Calculated change in volume per atom and maximum atomic spin moment of rhodium-doped crystals

This table contains change in volume per atom and maximum atomic spin moment of 9 rhodium-doped crystals. The values come from r2SCAN calculations run in the unnamed plane-wave code.

| crystal | crystal structure | defect | change in volume (%) | max. spin moment of an atom (μB) |
|---|---|---|---|---|
| TiO2 | P4_2/mnm | Rh-doped, cell of 48 atoms | 0.1 | 0.538 |
| PbTe | rock salt | Rh-doped, cell of 32 atoms | −2.2 | 0.550 |
| HfSiO4 | I4_1/amd | Rh-doped, cell of 48 atoms | −0.2 | 0.553 |
| MgO | rock salt | Rh-doped, cell of 54 atoms | 0.8 | 0.737 |
| VO2 | P4_2/mnm | Rh-doped, cell of 24 atoms | 1.3 | 1.019 |
| GaN | wurtzite | Rh-doped, cell of 36 atoms | 1.1 | 1.121 |
| TiCo | CsCl type | Rh-doped, cell of 32 atoms | 0.8 | 1.422 |
| LiNbO3 | R3c | Rh-doped, cell of 70 atoms | 1.0 | 1.538 |
| MnCo2Sn | Heusler | Rh-doped, cell of 32 atoms | 1.3 | 3.509 |

- Rh-doped MnCo2Sn has the largest maximum atomic spin moment, at 3.509 μB. Rh-doped TiO2 has the smallest, at 0.538 μB.
- A larger change in volume per atom mostly goes with a larger maximum atomic spin moment in this table.
- Compared with Rh-doped LiNbO3, Rh-doped VO2 has a larger change in volume per atom (1.3 % against 1.0 %) but a smaller maximum atomic spin moment (1.019 μB against 1.538 μB), contrary to the tendency.